Calculated values of the distance to the site's neighbours and change in volume per atom are reported for 8 point defects in crystals that contain molybdenum. All calculations were performed with Quantum ESPRESSO at the rev-vdW-DF2 level.

| crystal | crystal structure | defect | mean distance to neighbours (Å) | change in volume (%) |
|---|---|---|---|---|
| MoTeSe | P-6m2 | 25% As, +1% biaxial strain in the (0001) plane | 2.51 | -3.255 |
| MoTe2 | P6_3/mmc | Sb-doped, cell of 24 atoms | 2.75 | -1.885 |
| WMoTe2SeS | P3m1 | As-doped, cell of 24 atoms | 2.53 | -0.988 |
| WMoTe2Se2 | P3m1 | V-doped, cell of 24 atoms | 2.60 | -0.644 |
| Ta3MoSe8 | Cm | 6.25% P | 2.45 | -0.556 |
| TiMoTe4 | P-6m2 | Bi-doped, cell of 24 atoms | 2.87 | -0.113 |
| TiMoTe2S2 | P-6m2 | Sc-doped, cell of 24 atoms | 2.56 | 2.035 |
| TaMoO4 | P-6m2 | Sb-doped, cell of 24 atoms | 2.24 | 3.235 |

The distance to the site's neighbours and the change in volume per atom of the listed crystals do not appear to be correlated in any clear way. The mean change in volume per atom is -1.361 % for the 4 members that contain selenium and 0.818 % for the remainder of the set. The largest change in volume per atom is found for Sb-doped TaMoO4 (3.235 %), the smallest for MoTeSe with 25% As (-3.255 %).